## Computed formation energy, volume per atom and density of states near the Fermi level for crystals of space group I4mm that contain copper

For 11 crystals of space group I4mm that contain copper, the formation energy, volume per atom and density of states near the Fermi level were computed with r2SCAN using VASP, and the results are given in the table.

```
crystal,formation energy (eV/atom),volume per atom (Å³),DOS within 0.2 eV of the Fermi level (states/eV per atom)
CeZnCuO4,-2.06,12.01,0.130
CdCu2GeO4,-0.84,12.22,0.368
HfCdCu2O4,-1.38,12.28,0.253
CdCu2SnO4,-0.86,12.74,0.379
CoCuPt,-0.04,12.83,0.550
TiCu2AgMo,0.19,14.43,0.875
TiCu2AgW,0.25,14.48,0.834
CeCuPbO4,-2.11,14.51,0.113
TiTaCu2Ag,0.12,14.97,0.955
LaGa3Cu,-0.61,19.06,0.298
CuGe4Te2Se3,-0.04,23.23,0.386
```

Across the table, the density of states near the Fermi level is usually higher where the formation energy is higher. The tendency does not hold for TiCu2AgW and TiTaCu2Ag: TiCu2AgW has the higher formation energy of the two, 0.25 eV/atom against 0.12 eV/atom, but its density of states near the Fermi level, 0.834 states/eV per atom, is lower than that of TiTaCu2Ag, 0.955 states/eV per atom. A further exception is LaGa3Cu, whose formation energy of -0.61 eV/atom is higher than the -0.86 eV/atom of CdCu2SnO4, yet whose density of states near the Fermi level of 0.298 states/eV per atom is lower than that of CdCu2SnO4 (0.379 states/eV per atom). The 3 crystals that contain silver have a mean density of states near the Fermi level of 0.888 states/eV per atom, compared with 0.310 states/eV per atom for the rest. At 0.955 states/eV per atom, TiTaCu2Ag has the highest density of states near the Fermi level in the table, and CeCuPbO4, at 0.113 states/eV per atom, has the lowest.